The table below lists the elastic constant C44, elastic constant C11 and mean nearest-neighbour distance of 13 crystals of three elements, calculated with PET-OMat-S in UPET.

| crystal | C44 (GPa) | C11 (GPa) | mean nearest-neighbour distance (Å) |
|---|---|---|---|
| CaCdSn2 (P4/mmm) | 14.9 | 70 | 3.3286 |
| SrAlSn (P-6m2) | 21.8 | 107 | 2.9627 |
| KAlSi (half-Heusler) | 0.1 | 86 | 2.9287 |
| BaCd2As2 (P-3m1) | 22.0 | 79 | 2.9027 |
| ZnPb3S4 (R-3m) | 18.2 | 43 | 2.8545 |
| ScAuTe2 (R3m) | 1.6 | 40 | 2.7735 |
| BaGa4Cu3 (P4/mmm) | 25.1 | 93 | 2.6652 |
| Ta2GaFe3 (P6_3/mmc) | 65.5 | 355 | 2.5263 |
| PdPtSi4 (R-3m) | 20.0 | 223 | 2.5140 |
| PdRuGe (half-Heusler) | 38.4 | 239 | 2.5116 |
| Ti3SeS2 (P-6m2) | 128.8 | 203 | 2.5009 |
| Cr5W2N7 (P-6m2) | 104.1 | 511 | 2.0720 |
| NiAs2O6 (P-31m) | 52.2 | 342 | 1.8918 |

Of all entries, NiAs2O6 has the smallest mean nearest-neighbour distance at 1.8918 Å, and CaCdSn2 the largest at 3.3286 Å. Where the elastic constant C44 is higher, the mean nearest-neighbour distance is mostly smaller. For SrAlSn (elastic constant C44 21.8 GPa, mean nearest-neighbour distance 2.9627 Å) and ScAuTe2 (elastic constant C44 1.6 GPa, mean nearest-neighbour distance 2.7735 Å), the tendency fails: the higher elastic constant C44 belongs to SrAlSn, yet its mean nearest-neighbour distance is larger.